For 8 point defects in crystals that contain indium, the gap between filled and empty levels, defect formation energy and maximum shift of a host atom were computed with PBEsol using Quantum ESPRESSO, and the results are given in the table.

```
crystal     crystal structure                                             defect  gap between filled and empty levels (eV)  defect formation energy (eV)  max. shift of a host atom (Å)
ScAl2InO6                  R3         Al vacancy (site 2 of 2), cell of 39 atoms                                      0.00                         12.41                           0.33
GaIn3As2P2               Amm2        As vacancy (next to 4 In), cell of 31 atoms                                      0.00                          1.95                           0.42
GaIn3As3P                Pmm2  P-on-In antisite (next to 4 As), cell of 32 atoms                                      0.00                          1.91                           0.19
AlInAsP                   R3m                As-on-In antisite, cell of 28 atoms                                      0.67                          1.74                           0.10
Al3InAs3P                Amm2                As-on-In antisite, cell of 32 atoms                                      0.28                          1.73                           0.01
In4SbP3                 I-42m                   H interstitial, cell of 33 atoms                                      0.00                          1.26                           0.57
Al2GaInN4                  Pm                Al-on-In antisite, cell of 32 atoms                                      2.11                         -3.13                           0.21
ScGa2InO6               P-3m1                Sc-on-Ga antisite, cell of 30 atoms                                      2.48                         -3.80                           0.09
```

There is a general tendency for the gap between filled and empty levels to be smaller when the defect formation energy is higher. The tendency does not hold for the As-on-In antisite in AlInAsP and the H interstitial in In4SbP3: the As-on-In antisite in AlInAsP has the higher defect formation energy of the two, 1.74 eV against 1.26 eV, but its gap between filled and empty levels, 0.67 eV, is larger than that of the H interstitial in In4SbP3, 0.00 eV. For the neutral defects listed, energies refer to exchange of atoms with the pure elements.